# Comparing reflectance at 589 nm and formation energy among crystals of space group P-6m2

The following table gives calculated values for the reflectance at 589 nm and formation energy of 6 crystals of space group P-6m2. The calculations were carried out in GPAW with PBEsol. Only the mean atomic mass is not a calculated quantity here, as it follows from the formula.

| crystal | reflectance at 589 nm (%) | formation energy (eV/atom) | mean atomic mass (u) |
|---|---|---|---|
| Cd2Cu2AsP | 57.43 | 0.069 | 76.30 |
| Mg2Cu2AsP | 48.24 | −0.346 | 46.93 |
| Ba2Cu2AsP | 40.61 | −0.757 | 84.61 |
| Ca2Cu2AsP | 50.36 | −0.851 | 52.19 |
| Mg5HgO6 | 11.34 | −2.201 | 34.84 |
| Mg5ZnO6 | 9.34 | −2.486 | 23.57 |

Of the crystals in the table, Cd2Cu2AsP has the highest reflectance at 589 nm, 57.43 %, and Mg5ZnO6 has the lowest, 9.34 %. In most cases, a crystal whose reflectance at 589 nm is higher also has a formation energy that is higher. Not every crystal fits this picture. For Ca2Cu2AsP the reflectance at 589 nm is 50.36 %, which is higher than the 48.24 % of Mg2Cu2AsP, but for Mg2Cu2AsP the formation energy is −0.346 eV/atom, and that of Ca2Cu2AsP, −0.851 eV/atom, is lower. Averaged over the 3 crystals that contain magnesium, the reflectance at 589 nm comes to 22.97 %, compared with 49.47 % for the others.